This table holds 8 crystals of space group I4/mmm that contain copper. The density of states near the Fermi level, lattice parameter c and volume per atom shown for each were calculated with r2SCAN+rVV10 in VASP 6.6.1.

```
crystal  DOS within 0.2 eV of the Fermi level (states/eV per atom)   c (Å)  volume per atom (Å³)
NiCu2                                                         0.60  10.568                10.953
Al2Cu                                                         0.37  11.069                14.098
ScCu2                                                         0.35   8.316                14.743
Cu2Pt                                                         0.34   9.715                12.663
Cu2Ag                                                         0.29  10.821                13.300
CdCu2                                                         0.27   9.264                14.153
Cu2Pd                                                         0.25   8.719                12.538
GaCu2                                                         0.23   8.087                12.389
```

I find no clear connection between volume per atom and density of states near the Fermi level among these crystals. The largest volume per atom in the table belongs to ScCu2 (14.743 Å³), the smallest to NiCu2 (10.953 Å³).